Here I collect 13 crystals that contain barium together with their volume per atom and density. All values come from my own PBE calculations in VASP 6.6.1.

```
crystal  structure  volume per atom (Å³)  density (g/cm³)
BaMo          Cmcm                  32.9             5.89
BaTiO3         R3m                  13.5             5.73
BaNd         Fd-3m                  45.6             5.13
BaTl4S4       P6mm                  39.7             5.03
BaMnF2        P3m1                  19.1             5.01
BaBe4Ag      F-43m                  16.3             4.77
BaZnH4      P4/mmm                  12.1             4.72
BaH             P1                  27.0             4.26
Ba3As2       Pm-3m                  47.5             3.93
Ba3SbS2     P4/mmm                  44.5             3.72
Rb2BaS2      P-3m1                  36.6             3.38
BaCdCl4      I-42m                  32.6             3.32
BaAlH6          Cm                  14.8             2.39
```

Here volume per atom and density do not follow each other in any obvious way. In these notes the density is always mean atomic mass divided by volume per atom, in u over Å³, times 1.6605 for g/cm³. A near match in volume per atom, 32.9 Å³ for BaMo and 32.6 Å³ for BaCdCl4, does not carry over to the density, which is 5.89 g/cm³ and 3.32 g/cm³. I find the highest density for BaMo, at 5.89 g/cm³, and the lowest for BaAlH6, at 2.39 g/cm³.